For 12 zirconium-doped crystals I calculated the substitution energy and distance to the site's neighbours with PBEsol in the unnamed code. The results are in the table that follows.

| crystal | crystal structure | defect | substitution energy (eV) | mean distance to neighbours (Å) |
|---|---|---|---|---|
| NiSi2 | fluorite | Zr-doped, cell of 24 atoms | 2.74 | 2.62 |
| ZnS | P6_3mc | Zr-doped, cell of 32 atoms | 1.29 | 2.48 |
| TaNbO5 | P2/m | Zr-doped, cell of 28 atoms | 0.76 | 2.08 |
| Nb | I4/mmm | Zr-doped, +1.5% biaxial strain in the (001) plane, cell of 32 atoms | 0.28 | 3.07 |
| TiIr3 | Cu3Au type | Zr-doped, cell of 32 atoms | 0.12 | 2.76 |
| Sc4Ir7Si6 | Im-3m | Zr-doped, cell of 34 atoms | 0.00 | 2.86 |
| HfTiSe4 | – | Zr-doped, sheet, cell of 36 atoms | -0.04 | 2.65 |
| Ru | hcp | Zr-doped, cell of 36 atoms | -0.14 | 2.73 |
| Ta2Nb2C3 | R3m | Zr-doped, cell of 28 atoms | -0.16 | 2.22 |
| NbN | WC type | Zr-doped, cell of 36 atoms | -0.28 | 2.26 |
| In5AgSe4S4 | P-42m | Zr-doped, cell of 28 atoms | -1.05 | 2.49 |
| Pd | fcc | Zr-doped, cell of 27 atoms | -4.07 | 2.75 |

Distance to the site's neighbours and substitution energy do not appear to be related in any obvious way here. No crystal in the table exceeds Zr-doped NiSi2 in substitution energy (2.74 eV), and none falls below Zr-doped Pd (-4.07 eV). With values of 2.73 Å and 2.75 Å, Zr-doped Ru and Zr-doped Pd are almost equal in distance to the site's neighbours, yet their substitution energy differs clearly: -0.14 eV against -4.07 eV. The defects are neutral, and their energies are for atoms exchanged with the pure elements.